**Crystals that contain cobalt: maximum atomic spin moments**

This table gives the maximum atomic spin moments of 16 crystals that contain cobalt. The values come from r2SCAN calculations run in the unnamed code. The crystal structures had been relaxed with PBEsol before these calculations. The mean atomic mass was taken from the formula, not from the calculations.

```
crystal        structure  mean atomic mass (u)  max. spin moment of an atom (μB)
Lu2TiCoO6          Fm-3m                    55                              0.83
Hf2CoNi2PtSi4         Cm                    84                              1.07
Co4B3               C2/c                    38                              1.07
Co2NiCu8Ag4Rh       P4mm                    76                              1.88
Co4Pd               C2/m                    68                              2.01
Co5Pd              P-3m1                    67                              2.02
CoNi2Pd4Pt           R3m                   100                              2.20
FeCo2NiB2             Cm                    42                              2.46
Co3TeO6               R3                    40                              2.54
MnCoSb6             C2/m                   106                              2.59
FeCoNi              I4mm                    58                              2.87
Nd2CoO4             Fmmm                    59                              2.91
MnCoP               Pnma                    48                              2.97
Fe3CoPd3            I4mm                    78                              3.14
Mn3Co2Ni7           P2/m                    58                              3.40
Li2FeCoO4           C2/m                    24                              3.90
```

The largest value of the maximum atomic spin moment is 3.90 μB, for Li2FeCoO4. The smallest is 0.83 μB, for Lu2TiCoO6. The maximum atomic spin moment and the mean atomic mass show no clear relation in this table.